**Computed values of change in volume per atom and distance to the site's neighbours for point defects in crystals that contain silicon**

For 15 point defects in crystals that contain silicon, the change in volume per atom and distance to the site's neighbours were computed at the PBEsol level with the unnamed plane-wave code. The results are collected in the table.

| crystal | crystal structure | defect | change in volume (%) | mean distance to neighbours (Å) |
|---|---|---|---|---|
| TiNb2MoSi8 | C222 | 6.25% Bi | 4.1 | 2.93 |
| Nb3Si | Pm-3n | Sn-doped, cell of 32 atoms | 1.6 | 2.92 |
| PtSi | Pnma | 12.5% Pb | 5.7 | 2.81 |
| WSi2 | P6_222 | 5.56% Sn | 2.6 | 2.71 |
| Cr3Si | Pm-3n | Sn-doped, cell of 32 atoms | 3.0 | 2.69 |
| Ta3NiSi4 | Pm | 25% As | 4.6 | 2.63 |
| Si7C | Pmm2 | In-doped, cell of 32 atoms | 5.4 | 2.54 |
| HfPtSi | Pnma | 12.5% Au | 0.6 | 2.54 |
| Si2Sn | P3m1 | Al-doped, cell of 48 atoms | 0.3 | 2.48 |
| SiGe13 | R3m | 2.56% Ga | −0.1 | 2.43 |
| Si5Ge7 | C2 | 10% Ga | 0.6 | 2.41 |
| Si2Ge | P-3m1 | Co-doped, −1.2% biaxial strain in the (0001) plane, cell of 54 atoms | −0.1 | 2.20 |
| Si3Ge | P-4m2 | B-doped, cell of 32 atoms | −3.0 | 2.06 |
| TaSi2C3 | P3m1 | Cr-doped, cell of 48 atoms | −1.3 | 1.94 |
| Si3N4 | P6_3/m | O-doped, cell of 42 atoms | 0.4 | 1.80 |

Crystals with a larger change in volume per atom tend to have a larger distance to the site's neighbours as well. Against this trend, the distance to the site's neighbours of In-doped Si7C (2.54 Å) is smaller than that of Sn-doped Nb3Si (2.92 Å), even though the change in volume per atom of In-doped Si7C (5.4 %) is larger than that of Sn-doped Nb3Si (1.6 %).